For each of 13 crystals of space group P4mm, the workflow calculated the maximum zone-centre phonon frequency without LO shift and band gap with PBE, using VASP. The results are collected in the following table.

\begin{tabular}{lrr}
\hline
crystal & max. phonon at Γ, no LO shift (cm⁻¹) & band gap (eV) \\
\hline
RbNbO3 & 838 & 1.6 \\
Ca2ZrTiO6 & 793 & 3.0 \\
RbNaHI & 749 & 3.3 \\
CaTiO3 & 716 & 2.3 \\
KNbO3 & 639 & 1.6 \\
Li2Be2SiS & 570 & 0.6 \\
TiAlCoNi & 368 & 0.0 \\
MnAlNiPd & 301 & 0.0 \\
FeCo2Pd & 266 & 0.0 \\
Cs2Mg2BiSb & 238 & 0.7 \\
NiPtRu2 & 237 & 0.0 \\
TiZn2Ni2Au & 237 & 0.0 \\
K2Ca2AsP & 234 & 1.5 \\
\hline
\end{tabular}

Of the crystals in the table, RbNbO3 has the highest maximum zone-centre phonon frequency without LO shift, at 838 cm⁻¹, and K2Ca2AsP the lowest maximum zone-centre phonon frequency without LO shift, at 234 cm⁻¹. Across the table, crystals with a larger band gap mostly have a higher maximum zone-centre phonon frequency without LO shift as well, although the link is not strict. A counterexample appears with K2Ca2AsP and TiAlCoNi: with 1.5 eV against 0.0 eV, K2Ca2AsP has the larger band gap, and still its maximum zone-centre phonon frequency without LO shift is lower, at 234 cm⁻¹ compared with 368 cm⁻¹. Calculations with PBE usually give band gaps that are smaller than the measured ones.